We calculate the formation energy and elastic constant C12 of 18 crystals that contain chlorine. We use MACE-MPA-0 and run the calculations in MACE. The table below shows the results.

\begin{tabular}{lrrr}
\hline
crystal & structure & formation energy (eV/atom) & C12 (GPa) \\
\hline
ZnNiPCl & I-4m2 & -0.248 & 88.28 \\
NaAuCl2 & P3m1 & -0.920 & 79.15 \\
NaSr2ClO6 & Fm-3m & -1.205 & 62.58 \\
Cd2AgCCl & P4/mmm & 0.290 & 45.70 \\
CuCl & zinc blende & -0.483 & 32.70 \\
LiGaNiCl6 & P-31c & -1.085 & 30.79 \\
SrCaCl4 & R-3m & -2.543 & 29.67 \\
Sn8Sb4Br3Cl & R-3m & -0.286 & 25.92 \\
LiAgBrCl & P4/mmm & -1.105 & 23.20 \\
CsRbAgAsCl6 & F-43m & -1.313 & 19.10 \\
Tl3ICl2 & P-6m2 & -0.991 & 16.79 \\
CsBa2AsCl2 & P-6m2 & -1.761 & 16.30 \\
CsRbCl2 & P-3m1 & -2.024 & 11.58 \\
Cs2PbCl6 & Fm-3m & -1.484 & 4.65 \\
CsPbI2Cl & P4/mmm & -1.323 & 4.28 \\
Cs4VBiCl12 & R-3m & -1.628 & 3.97 \\
Cs2WCl6 & Fm-3m & -1.558 & 3.21 \\
CsBaI2Cl & P4/mmm & -2.003 & 2.15 \\
\hline
\end{tabular}

Crystals with a higher elastic constant C12 mostly have a higher formation energy as well. CsPbI2Cl has an elastic constant C12 of 4.28 GPa and a formation energy of -1.323 eV/atom. SrCaCl4 has a higher elastic constant C12, 29.67 GPa. Its formation energy, -2.543 eV/atom, is nonetheless lower. This pair goes against the trend. ZnNiPCl has the highest elastic constant C12 in the table, at 88.28 GPa. CsBaI2Cl has the lowest, at 2.15 GPa. Group the crystals. Those that contain caesium (8 of them) average 8.16 GPa in elastic constant C12. The remaining ones average 43.48 GPa.